# Computed mean nearest-neighbour distance, elastic constant C11, Debye temperature and bulk modulus across crystals of four elements

Below are the calculated mean nearest-neighbour distance, elastic constant C11, Debye temperature and bulk modulus of 6 crystals of four elements. All values were obtained with PET-OMAD-S in UPET 0.3.1.

| crystal | mean nearest-neighbour distance (Å) | C11 (GPa) | elastic Debye temperature (K) | bulk modulus (GPa) |
|---|---|---|---|---|
| CdSnBiSb (R3m) | 2.815 | 64.15 | 124.6 | 37 |
| Al2In2SbAs3 (R3m) | 2.562 | 96.42 | 265.1 | 54 |
| Al3GaIn4N8 (P3m1) | 1.975 | 251.72 | 492.9 | 157 |
| Li2NbVO6 (R-3) | 1.902 | 276.77 | 732.2 | 144 |
| Ti3Ta3Si2B (P-62m) | 2.516 | 318.19 | 428.5 | 171 |
| TaVWC2 (R3m) | 2.104 | 456.72 | 461.2 | 271 |

The ranking by mean nearest-neighbour distance is exactly the ranking by Debye temperature, inverted. The mean nearest-neighbour distance ranges from 1.902 Å for Li2NbVO6 to 2.815 Å for CdSnBiSb.